For 13 crystals that contain cadmium I computed band gaps at the HSE06@PBE level in GPAW. The table gives the values. The crystal structures were relaxed beforehand with PBEsol. I derived the mean atomic mass from each formula. It is not a calculated result.

```
crystal,band gap (eV),mean atomic mass (u)
Li4Cd2SiGeO8 (Pm),4.3,30.1
Mg2CdPbF8 (I4/mmm),5.2,43.4
ZnCdF4 (Cmmm),5.3,42.3
CsCdF3 (cubic perovskite),5.3,60.5
ZnCd2SeS2 (I-4m2),2.0,72.2
MgZnCd2Te3S (P1),1.9,91.2
CdAl2O4 (spinel),4.4,32.9
CdSi2PbO7 (C2),2.8,44.3
ZnAl4CdO8 (Cm),3.7,29.6
CdS (NiAs type),1.6,72.2
BaSrCd2As4O14 (P1),4.3,44.2
ZnCd2Se3 (P3m1),1.5,87.9
ZnCd3SeS3 (Imm2),2.0,72.2
```

As a rule, the band gap is smaller where the mean atomic mass is higher, though not in every case. An exception is CsCdF3: its mean atomic mass (60.5 u) is higher than that of ZnAl4CdO8 (29.6 u), yet its band gap (5.3 eV) is larger than that of ZnAl4CdO8 (3.7 eV).